## Density and elastic constant C44 of crystals of space group P-31m: calculated values

I calculated the density and elastic constant C44 of 12 crystals of space group P-31m with PET-OMat-S, using UPET, and the values are collected below.

```
crystal	density (g/cm³)	C44 (GPa)
Nb6C5N	7.73	97.44
PdAs2O6	5.85	41.49
Ta6CN2	15.22	139.74
CaRh2O6	4.86	41.36
SrPt2O6	7.25	35.13
Zr10Pb7	9.67	44.82
CaCo2O6	4.07	46.17
SrAs2O6	4.74	39.84
SrPd2O6	5.12	35.18
SrNi2O6	4.42	51.04
Ti2N	4.94	96.75
CaIr2O6	7.21	40.82
```

The elastic constant C44 and the density do not appear to be related in any clear way here. The highest elastic constant C44 I found is that of Ta6CN2 (139.74 GPa). The lowest elastic constant C44 is that of SrPt2O6 (35.13 GPa).